The following table gives maximum shift of a host atom, outward shift of the neighbours, density of states near the Fermi level and defect formation energy for each of 11 point defects in crystals that contain thorium, as calculated at the r2SCAN level in the unnamed plane-wave code.

| crystal | crystal structure | defect | max. shift of a host atom (Å) | mean outward shift of neighbours (Å) | DOS within 0.4 eV of the Fermi level (states/eV per atom) | defect formation energy (eV) |
|---|---|---|---|---|---|---|
| ThAgPO | P4/nmm | Th vacancy, cell of 31 atoms | 0.2 | 0.24 | 0.35 | 8.161 |
| Th2Ni17 | P6_3/mmc | Ni-on-Th antisite (18-fold site), cell of 38 atoms | 0.1 | -0.03 | 1.10 | 4.995 |
| ThAl2Au2 | P4/nmm | Au vacancy (4-fold site), cell of 29 atoms | 0.1 | -0.14 | 0.44 | 2.023 |
| ThGaIr | P-62m | Th vacancy, cell of 26 atoms | 0.1 | -0.02 | 0.65 | 4.414 |
| ThSi2 | I4_1/amd | Si vacancy, cell of 29 atoms | 0.2 | -0.15 | 0.62 | -0.773 |
| Th3HfPd12 | P-3m1 | Th vacancy (site 1 of 2), cell of 31 atoms | 0.3 | -0.07 | 0.26 | 4.622 |
| Th2Cu | I4/mcm | Cu-on-Th antisite, cell of 24 atoms | 0.2 | -0.06 | 1.08 | 1.899 |
| Th3Au4 | R-3 | Au vacancy (site 3 of 3), cell of 27 atoms | 0.4 | -0.04 | 0.92 | 2.063 |
| ThCoSi3 | I4mm | Co vacancy, cell of 24 atoms | 0.0 | -0.02 | 0.37 | 2.931 |
| ThSbTe | P4/nmm | Th vacancy, cell of 23 atoms | 0.1 | 0.01 | 0.24 | 1.968 |
| Th2AlH4 | I4/mcm | H vacancy, cell of 41 atoms | 0.2 | -0.17 | 0.27 | 0.716 |

For these crystals, knowing the outward shift of the neighbours says little about the density of states near the Fermi level. Each defect is taken as neutral, and its energy is computed for atoms exchanged with the pure elements.